The table below gives the maximum shift of a host atom, defect formation energy and outward shift of the neighbours for 6 point defects in crystals that contain sulfur. All numbers come from SevenNet-l3i5 calculations run in SevenNet.

```
crystal,crystal structure,defect,max. shift of a host atom (Å),defect formation energy (eV),mean outward shift of neighbours (Å)
Co2NiS4,spinel,"Ni vacancy, cell of 27 atoms",0.034,1.60,0.013
Ge2Sn2Se3S,R3m,"Sn-on-S antisite, cell of 32 atoms",0.093,1.51,0.036
CuS2,Pa-3,"S vacancy, cell of 23 atoms",0.156,0.72,0.023
Ge3SnSe3S,R3m,"Se vacancy (site 2 of 3), cell of 31 atoms",0.310,1.58,-0.189
Ba2CuHgS4,P4/mmm,"Hg vacancy, cell of 31 atoms",0.669,1.02,0.223
Zn2SeS,P-4m2,"Se vacancy, cell of 31 atoms",0.723,3.56,-0.103
```

The outward shift of the neighbours and the defect formation energy seem to move in opposite directions. There may be exceptions to this. The trend does not hold for the Ni vacancy in Co2NiS4 and the Se vacancy in Ge3SnSe3S. The Ni vacancy in Co2NiS4 has an outward shift of the neighbours of 0.013 Å, while the Se vacancy in Ge3SnSe3S has -0.189 Å. However, the Ni vacancy in Co2NiS4 has a defect formation energy of 1.60 eV, which is higher than the 1.58 eV of the Se vacancy in Ge3SnSe3S. The outward shift of the neighbours ranges from -0.189 Å for the Se vacancy in Ge3SnSe3S to 0.223 Å for the Hg vacancy in Ba2CuHgS4. Two conditions apply to the defects. They are neutral. Their energies are taken relative to the pure elements, with which atoms are exchanged.